### The Fermi velocity and density of states near the Fermi level of crystals that contain gold from calculation

Using VASP 6.6.1, I obtained the Fermi velocity and density of states near the Fermi level of 6 crystals that contain gold at the HSE06 level. These calculated values are listed in the table. For the geometries, I used structures relaxed beforehand with a different method, PBEsol. The mean atomic mass follows from the formula and does not depend on the calculations.

```
crystal  structure  mean atomic mass (u)  mean Fermi velocity (×10⁵ m/s)  DOS within 0.2 eV of the Fermi level (states/eV per atom)
AlAu2       I4/mmm                   140                            13.4                                                      0.204
Au2Sn       I4/mmm                   171                            13.2                                                      0.241
InAu2       I4/mmm                   170                            13.4                                                      0.277
AuSnBi        P3m1                   175                            12.5                                                      0.395
AgAu          R-3m                   152                            16.2                                                      0.224
AuPt          R-3m                   196                            10.8                                                      0.334
```

The mean atomic mass and the density of states near the Fermi level broadly go together in this table. A higher mean atomic mass usually comes with a higher density of states near the Fermi level. An exception is Au2Sn: its mean atomic mass of 171 u is higher than that of InAu2 (170 u), but its density of states near the Fermi level is lower, 0.241 states/eV per atom compared with 0.277 states/eV per atom. Of the crystals in the table, AuSnBi has the highest density of states near the Fermi level, 0.395 states/eV per atom, and AlAu2 has the lowest, 0.204 states/eV per atom.